For 6 crystals of 5 elements, we calculated the bulk modulus and shear modulus with CHGNet 0.3.0 in the chgnet package, and the results are collected in the table below. The column of mean atomic masses follows from the composition alone and required no calculation.

\begin{tabular}{lrrrr}
\hline
crystal & structure & mean atomic mass (u) & bulk modulus (GPa) & shear modulus (GPa) \\
\hline
TiZnNi3SiO8 & R3m & 31.81 & 136 & 46 \\
CsK2ScV2O8 & P-3m1 & 34.71 & 44 & 23 \\
TiZn2Ni2SiO8 & Imm2 & 32.29 & 146 & 47 \\
ZrTiCoNiO6 & R3 & 35.27 & 117 & 39 \\
Li4Mn3FeAs4O16 & Pm & 28.72 & 57 & 21 \\
TiZn3NiSiO8 & R3m & 32.77 & 163 & 49 \\
\hline
\end{tabular}

Crystals with a higher bulk modulus tend to have a higher shear modulus as well. For Li4Mn3FeAs4O16 and CsK2ScV2O8, the trend does not hold: the bulk modulus is 57 GPa for Li4Mn3FeAs4O16 and 44 GPa for CsK2ScV2O8, whereas the shear modulus is 21 GPa and 23 GPa, respectively, so the shear modulus of Li4Mn3FeAs4O16 is lower. Of the crystals in the table, 3 contain zinc. Their mean shear modulus is 47 GPa, whereas that of the others is 28 GPa.